### Films that contain aluminium: calculated ionisation energy and minimum direct gap

Calculations were carried out with the unnamed code at the r2SCAN+D4 level for 11 films that contain aluminium. The ionisation energy and minimum direct gap obtained are listed below.

| crystal | crystal structure | film | ionisation energy (eV) | minimum direct gap (eV) |
|---|---|---|---|---|
| Al2Ga2SiO8(001) | C2/m | 22.4 Å | 6.83 | 2.46 |
| LaAlO3(11-20) | R-3c | 8.0 Å | 6.38 | 4.40 |
| AlP(10-10) | wurtzite | 6.7 Å | 5.98 | 2.60 |
| GaAlAs2(11-20) | P3m1 | 4.0 Å | 5.86 | 2.27 |
| AlN(11-20) | wurtzite | 7.8 Å | 5.82 | 3.33 |
| GaAlP2(11-20) | P3m1 | 11.7 Å | 5.80 | 2.09 |
| Li3Al2GaO6(010) | C2/m | 4.3 Å | 5.64 | 3.07 |
| AlGaAsP(010) | Cm | 5.9 Å | 5.60 | 0.71 |
| AlGaIn2P4(010) | Cm | 10.1 Å | 5.58 | 1.73 |
| Al2BN3(100) | Cmc2_1 | 13.4 Å | 5.01 | 3.34 |
| Sr3Al2O6(101) | I4/mmm | 7.4 Å | 4.75 | 3.62 |

The highest ionisation energy in the table is found for Al2Ga2SiO8(001) (6.83 eV), and the lowest for Sr3Al2O6(101) (4.75 eV). From the values obtained, no clear connection between the ionisation energy and the minimum direct gap is found. For Li3Al2GaO6(010) and AlGaAsP(010), the ionisation energy is nearly identical (5.64 eV and 5.60 eV), but the minimum direct gap differs markedly (3.07 eV and 0.71 eV).